## Calculated mean nearest-neighbour distance and band gap of crystals of space group Cm that contain sulfur

Below, 9 crystals of space group Cm that contain sulfur are compared by their mean nearest-neighbour distance and band gap. Every entry is a calculated result, obtained with LDA in VASP. The calculations leave open whether all of these crystals can be made. Some exist only on paper.

<table>
<tr><th>crystal</th><th>mean nearest-neighbour distance (Å)</th><th>band gap (eV)</th></tr>
<tr><td>Cs2Cd2Sb2SeS5</td><td>2.674</td><td>1.08</td></tr>
<tr><td>Cs2Hg2Sb2SeS5</td><td>2.662</td><td>1.06</td></tr>
<tr><td>Hg6Te3SeS2</td><td>2.616</td><td>0.00</td></tr>
<tr><td>Ge2TeS</td><td>2.581</td><td>0.40</td></tr>
<tr><td>Cs2Zn2Sb2SeS5</td><td>2.553</td><td>0.76</td></tr>
<tr><td>HfSnSeS3</td><td>2.548</td><td>0.00</td></tr>
<tr><td>Cr3Ag3Te3Se2S</td><td>2.503</td><td>0.00</td></tr>
<tr><td>Zn6Te3SeS2</td><td>2.401</td><td>0.95</td></tr>
<tr><td>MgZn2S3</td><td>2.315</td><td>2.35</td></tr>
</table>

- In the sequence Cs2Zn2Sb2SeS5 0.76 eV, Cs2Cd2Sb2SeS5 1.08 eV, Cs2Hg2Sb2SeS5 1.06 eV, the band gap does not change monotonically.
- Knowing the mean nearest-neighbour distance of a crystal in this table says little about its band gap.
- Averaged over the 3 crystals that contain zinc, the band gap is 1.35 eV. The remaining crystals average 0.42 eV.